### Calculated ionisation energy, minimum direct gap and electron affinity: films with (110) faces

In VASP, we ran MS2 calculations on 8 films with (110) faces. The table holds the resulting ionisation energy, minimum direct gap and electron affinity. The structures used here come from an earlier relaxation with PBE, not with the method of the present calculations.

| crystal | crystal structure | film | ionisation energy (eV) | minimum direct gap (eV) | electron affinity (eV) |
|---|---|---|---|---|---|
| MgO(110) | rock salt | 15.0 Å | 4.76 | 2.32 | 2.44 |
| AlSb(110) | zinc blende | 11.0 Å | 5.12 | 1.37 | 4.30 |
| Cd3TeSe2(110) | – | 13 Å, Te at the surface | 5.41 | 1.10 | 4.30 |
| CdTe(110) | zinc blende | 11.7 Å | 5.42 | 1.49 | 3.94 |
| CdSe(110) | – | 13 Å, Se at the surface | 5.90 | 1.39 | 4.50 |
| Cd3Se2S(110) | – | 13 Å, S at the surface | 5.92 | 1.37 | 4.55 |
| NaCl(110) | rock salt | 8.1 Å | 6.59 | 4.88 | 1.70 |
| BN(110) | – | 9 Å, B at the surface | 6.83 | 3.15 | 4.06 |

If you compare the electron affinity and the minimum direct gap column, you will see that a larger electron affinity mostly goes with a smaller minimum direct gap. CdSe(110) and AlSb(110) go against this tendency. The electron affinity is 4.50 eV for CdSe(110) and 4.30 eV for AlSb(110), so it is larger for CdSe(110), but the minimum direct gap of CdSe(110) is larger: 1.39 eV compared with 1.37 eV. The minimum direct gap ranges from 1.10 eV for Cd3TeSe2(110) to 4.88 eV for NaCl(110).